# A table of elastic constant C11, elastic constant C33, density and elastic constant C13 for crystals of space group P-6m2

The following table gives calculated values for the elastic constant C11, elastic constant C33, density and elastic constant C13 of 15 crystals of space group P-6m2. The calculations were carried out in SevenNet with SevenNet-0.

\begin{tabular}{lrrrr}
\hline
crystal & C11 (GPa) & C33 (GPa) & density (g/cm³) & C13 (GPa) \\
\hline
Na2GaBC2 & 173 & 77.8 & 3.3 & 43 \\
InAu2Sb & 66 & 90.8 & 11.0 & 61 \\
Zr3Hf & 103 & 91.4 & 8.1 & 94 \\
Sc4AgPb & 85 & 109.5 & 6.0 & 48 \\
LiMn6In3Sb3 & 89 & 139.6 & 7.5 & 31 \\
Co3Ag5Ru2 & 244 & 177.8 & 10.0 & 67 \\
Zr4AlGeC2 & 173 & 179.0 & 5.9 & 99 \\
TiCu2Mo & 132 & 186.4 & 8.0 & 103 \\
Mg2ZnCuO4 & 154 & 218.8 & 4.4 & 101 \\
Cr6GaBi & 165 & 230.1 & 8.9 & 91 \\
Sc2AlBiO6 & 202 & 233.3 & 5.3 & 109 \\
Mn3Al3Rh2 & 212 & 240.1 & 6.1 & 77 \\
Al2GaInO6 & 234 & 259.7 & 5.0 & 92 \\
NbNi6Mo & 297 & 306.4 & 9.3 & 155 \\
Ir3Ru7 & 347 & 389.7 & 15.0 & 263 \\
\hline
\end{tabular}

The density does not follow the elastic constant C13 in any clear way here. Among these crystals, the density is highest for Ir3Ru7 and lowest for Na2GaBC2, with values of 15.0 g/cm³ and 3.3 g/cm³ respectively. It is useful to divide the table into two groups. For the 3 crystals that contain oxygen, the mean density is 4.9 g/cm³. For the other crystals it is 8.3 g/cm³. Not every crystal in this list is known to be makeable. Calculations of this kind cannot decide that, and some of these crystals exist only on paper.